For this sheet I ran PBE calculations in GPAW on 9 crystals of space group Pmmm. The table gives the resulting minimum direct gap and effective electron mass.

\begin{tabular}{lrr}
\hline
crystal & minimum direct gap (eV) & electron mass (mₑ) \\
\hline
Cs2Sn2I3Cl3 & 0.3 & 0.1 \\
GeSn3O8 & 0.5 & 0.2 \\
CaMgSO & 0.6 & 0.2 \\
ZrGeO4 & 0.8 & 0.3 \\
HfGeO4 & 1.0 & 0.3 \\
TiGeO4 & 1.3 & 0.5 \\
CsPbIF2 & 3.1 & 0.5 \\
ZrPb3F10 & 3.4 & 0.5 \\
Rb2Sr2I3Cl3 & 3.7 & 0.4 \\
\hline
\end{tabular}

I find the largest minimum direct gap for Rb2Sr2I3Cl3 (3.7 eV) and the smallest for Cs2Sn2I3Cl3 (0.3 eV). In most cases, the crystal with the larger effective electron mass also has the larger minimum direct gap. The tendency does not hold for TiGeO4 and Rb2Sr2I3Cl3: although the effective electron mass of TiGeO4 (0.5 mₑ) is larger than that of Rb2Sr2I3Cl3 (0.4 mₑ), the minimum direct gap of TiGeO4 (1.3 eV) is smaller than that of Rb2Sr2I3Cl3 (3.7 eV).